The following table gives calculated values for 10 crystals that contain indium. The entropy at 298 K and elastic constant C13 were computed with PET-OMAD-S, and all runs were performed with UPET 0.3.1.

| crystal | entropy at 298 K (J/(K·mol of atoms)) | C13 (GPa) |
|---|---|---|
| In2CdTe4 (I-4) | 47.22 | 20 |
| Ga3InSb4 (P-4m2) | 40.74 | 36 |
| In2SbP (R3m) | 38.76 | 32 |
| ZnGaInSe4 (I-4) | 38.14 | 26 |
| CuInS2 (I-42d) | 34.15 | 65 |
| AlGa2InAs4 (P-4m2) | 34.08 | 48 |
| GaInO2 (R-3m) | 22.99 | 48 |
| In2O3 (R-3c) | 21.16 | 111 |
| Sc2InN3 (P-3m1) | 18.66 | 103 |
| InBN2 (I-42d) | 13.31 | 181 |

A higher entropy at 298 K is, for the most part, accompanied by a lower elastic constant C13. The comparison of Ga3InSb4 with ZnGaInSe4 runs against this tendency. Although the entropy at 298 K of Ga3InSb4 is higher, at 40.74 J/(K·mol of atoms) compared with 38.14 J/(K·mol of atoms), its elastic constant C13 of 36 GPa is higher than the 26 GPa of ZnGaInSe4. The 4 crystals that contain gallium have a mean elastic constant C13 of 40 GPa, compared with 85 GPa for the others.